**Overview of distance to the site's neighbours, change in volume per atom and density of states near the Fermi level for point defects in crystals that contain silicon**

Below are 13 point defects in crystals that contain silicon with their distance to the site's neighbours, change in volume per atom and density of states near the Fermi level. All values were calculated with r2SCAN in VASP.

| crystal | crystal structure | defect | mean distance to neighbours (Å) | change in volume (%) | DOS within 0.4 eV of the Fermi level (states/eV per atom) |
|---|---|---|---|---|---|
| Si4GeC3 | Pmm2 | P-doped, cell of 32 atoms | 2.24 | 3.40 | 0.14 |
| W4Si5Ge3 | Amm2 | As-doped, cell of 36 atoms | 2.68 | 0.69 | 0.16 |
| PdPtSiGe | Pmn2_1 | 12.5% Ga | 2.68 | -0.29 | 0.26 |
| Ta2WSi6 | C222 | 16.7% Sn | 2.92 | 7.64 | 0.24 |
| PdPtSi2 | Pmn2_1 | 25% Sb | 2.82 | 10.51 | 0.32 |
| PtSi | Pnma | 12.5% Ga | 2.65 | 0.43 | 0.21 |
| Ti3PdSi4 | Pm | 12.5% Bi | 2.91 | 8.40 | 0.55 |
| NbSi6C7 | R3m | 16.7% P | 1.85 | -1.41 | 0.19 |
| CoNiSi4 | Pmmn | Pd-doped, cell of 24 atoms | 2.44 | 3.01 | 0.16 |
| Si5GeSn2 | R3m | P-doped, cell of 32 atoms | 2.43 | -0.25 | 0.12 |
| TiSi | Cmmm | 25% Hf | 2.82 | 6.23 | 0.55 |
| Nb5Si3 | P6_3/mcm | 10% Hf | 2.69 | 1.20 | 0.70 |
| CaSiGe | R3m | 6.25% Sb | 2.63 | 0.80 | 0.26 |

The density of states near the Fermi level ranges from 0.12 states/eV per atom for P-doped Si5GeSn2 up to 0.70 states/eV per atom for Nb5Si3 with 10% Hf. On the whole, crystals with a larger distance to the site's neighbours also have a higher density of states near the Fermi level, though not without exceptions. There are exceptions, such as Ta2WSi6 with 16.7% Sn compared with Nb5Si3 with 10% Hf. The distance to the site's neighbours is larger for Ta2WSi6 with 16.7% Sn, at 2.92 Å rather than 2.69 Å, and yet the density of states near the Fermi level is lower, at 0.24 states/eV per atom rather than 0.70 states/eV per atom. The same happens with As-doped W4Si5Ge3 and CaSiGe with 6.25% Sb. As-doped W4Si5Ge3 has the larger distance to the site's neighbours, at 2.68 Å compared with 2.63 Å, and yet its density of states near the Fermi level is lower, at 0.16 states/eV per atom compared with 0.26 states/eV per atom for CaSiGe with 6.25% Sb. With a distance to the site's neighbours of 2.68 Å, As-doped W4Si5Ge3 is very close to Nb5Si3 with 10% Hf at 2.69 Å. Their density of states near the Fermi level is another matter, at 0.16 states/eV per atom and 0.70 states/eV per atom respectively.